# Calculated values: volume per atom and effective hole mass of crystals that contain germanium

The table lists the calculated volume per atom and effective hole mass of 10 crystals that contain germanium, obtained with PBEsol in GPAW.

```
crystal     structure  volume per atom (Å³)  hole mass (mₑ)
Si2GeSnO8        Cmm2                   9.3             1.4
Cd2SiGeO6         R-3                   9.8             1.9
CaGeH2O4        I-42d                  10.2             2.6
GePbB2O6          R-3                  11.0             1.6
Si4Ge3SnC8        R3m                  11.7             0.5
Zr2GeSnO8        Cmm2                  11.7             1.8
Si3Ge          Pmn2_1                  20.8             0.2
SiGe           P2_1/m                  21.4             0.1
Cd2SiGeP4         I-4                  21.5             0.2
Ge6Te5S            P1                  25.1             0.2
```

- The volume per atom is largest for Ge6Te5S (25.1 Å³) and smallest for Si2GeSnO8 (9.3 Å³).
- The crystals with a larger effective hole mass mostly have a smaller volume per atom.
- Against this tendency, CaGeH2O4 has a larger effective hole mass than Si2GeSnO8 (2.6 mₑ and 1.4 mₑ) and still a larger volume per atom (10.2 Å³ and 9.3 Å³).
- Ge6Te5S and SiGe also run counter to the trend, with effective hole mass values of 0.2 mₑ and 0.1 mₑ but volume per atom values of 25.1 Å³ and 21.4 Å³, respectively, i.e., a larger effective hole mass but a larger volume per atom for Ge6Te5S.
- For the 5 crystals that contain oxygen, the mean volume per atom is 10.4 Å³, compared with 20.1 Å³ for the rest.